The table below lists the electron affinity and ionisation energy of 9 films that contain antimony, all calculated with PBE+D3 in GPAW 26.7.0. These calculations start from structures previously relaxed with PBE.

```
crystal            crystal structure                     film  electron affinity (eV)  ionisation energy (eV)
Ge15Sb2N18(0001)                   –   8 Å, Sb at the surface                    4.20                   4.921
In3SbAsP(11-20)                 P3m1                    8.9 Å                    3.85                   4.744
GaSb(110)                zinc blende                   17.6 Å                    4.08                   4.485
Al2SbAs(11-20)                   R3m                    6.3 Å                    4.80                   4.926
AlGaSbAs(11-20)                 P3m1                    8.5 Å                    3.75                   4.926
Ga2BiSb(11-20)                   R3m                   11.2 Å                    4.15                   4.275
Ga2InSbAs2(11-20)               P3m1                    4.3 Å                    3.77                   5.095
Ga5Sb2As3(110)                     –  10 Å, Sb at the surface                    4.10                   4.477
AlGaSbP(11-20)                   R3m                    6.2 Å                    4.87                   5.052
```

The electron affinity is largest for AlGaSbP(11-20) (4.87 eV) and smallest for AlGaSbAs(11-20) (3.75 eV). In this table, the electron affinity and the ionisation energy show no clear relation to each other. Averaged over the 3 crystals that contain aluminium, the electron affinity is 4.47 eV, compared with 4.03 eV for the remaining ones.